Here are the change in volume per atom, distance to the site's neighbours and maximum gap near the Fermi level I got for 8 point defects in crystals that contain copper. All values were calculated in the unnamed code with r2SCAN+D3(BJ).

```
crystal      crystal structure                      defect  change in volume (%)  mean distance to neighbours (Å)  max. gap near the Fermi level (eV)
InCuO2                    R-3m                     6.25% S                 3.416                            1.984                                0.70
CuInS2                   I-42d   C-doped, cell of 32 atoms                -2.509                            2.028                                0.35
Ga3InCu4O8                P2/m  Hg-doped, cell of 32 atoms                 2.468                            2.151                                0.45
GaInCuAgSe4                I-4  Zn-doped, cell of 32 atoms                -1.719                            2.459                                0.53
SrCuSeF                 P4/nmm  Sb-doped, cell of 32 atoms                 2.006                            2.549                                1.54
AlCuSe2                  I-42d  Sn-doped, cell of 32 atoms                 1.647                            2.579                                0.54
ZnCu2SiSe4              Pmn2_1  Sb-doped, cell of 32 atoms                 2.988                            2.645                                0.65
Cd3Cu2Sn3O8                 C2  Ag-doped, cell of 32 atoms                 0.955                            2.756                                0.41
```

There was a general tendency for a larger maximum gap near the Fermi level to go with a larger change in volume per atom. One exception was Sb-doped SrCuSeF: its maximum gap near the Fermi level was larger than that of Sb-doped ZnCu2SiSe4 (1.54 eV against 0.65 eV), yet its change in volume per atom was smaller (2.006 % against 2.988 %). Another exception was Sn-doped AlCuSe2. Its maximum gap near the Fermi level of 0.54 eV was larger than the 0.45 eV of Hg-doped Ga3InCu4O8, but its change in volume per atom, 1.647 %, was smaller than the 2.468 % of Hg-doped Ga3InCu4O8.